Debye temperature and elastic constant C12 of crystals of space group I-4 that contain oxygen

Each of the 10 crystals of space group I-4 that contain oxygen below appears with its Debye temperature and elastic constant C12. The values come from calculations with PET-OMat-S in UPET.

```
crystal    elastic Debye temperature (K)  C12 (GPa)
BAsO4                                508      -11.0
BeSO4                                567      -21.4
BaCaWMoO8                            286       46.0
WMoPb2O8                             238       60.8
Li4VO4                               451       40.0
LiZnPO4                              425       37.1
BPO4                                 739      -38.5
LiMnAsO4                             312       39.2
Na4VO4                               353       27.3
BaCaMo2O8                            306       50.9
```

WMoPb2O8 has the highest elastic constant C12 in the table, 60.8 GPa, and BPO4 the lowest, -38.5 GPa. Crystals with a higher elastic constant C12 tend to have a lower Debye temperature. One exception involves Li4VO4 and Na4VO4. Although Li4VO4 has the higher elastic constant C12, with 40.0 GPa against 27.3 GPa, its Debye temperature of 451 K is higher than that of Na4VO4, 353 K. The 3 crystals that contain molybdenum have a mean elastic constant C12 of 52.6 GPa, the others one of 10.4 GPa.